# Calculated formation energy, volume per atom and band gap of crystals of space group Cmc2_1

Below are 11 crystals of space group Cmc2_1 with their formation energy, volume per atom and band gap. All values are calculated, with r2SCAN in the unnamed code.

| crystal | formation energy (eV/atom) | volume per atom (Å³) | band gap (eV) |
|---|---|---|---|
| BaZnF4 | -3.408 | 14.8 | 5.4 |
| Li2GeO3 | -2.129 | 10.6 | 4.5 |
| TaAlO4 | -2.950 | 11.9 | 3.8 |
| Ga3P2N | -0.459 | 16.8 | 1.9 |
| Zn2GaNO2 | -1.295 | 11.7 | 1.6 |
| Ti2SN2 | -1.468 | 18.0 | 1.6 |
| Ba2MgAs2 | -1.272 | 32.8 | 1.2 |
| RuMo2N3 | -0.195 | 10.0 | 0.0 |
| WP2 | -0.407 | 14.8 | 0.0 |
| ZrHf2AlN | -1.070 | 16.9 | 0.0 |
| VMo2N3 | -0.741 | 9.5 | 0.0 |

Of the crystals listed, RuMo2N3 has the highest formation energy (-0.195 eV/atom) and BaZnF4 the lowest formation energy (-3.408 eV/atom). I find that a larger band gap usually goes with a lower formation energy here. I note Ga3P2N and Ba2MgAs2 as one departure from the rule. The band gap of Ga3P2N (1.9 eV) is larger than that of Ba2MgAs2 (1.2 eV), and still its formation energy, -0.459 eV/atom, is higher than -1.272 eV/atom.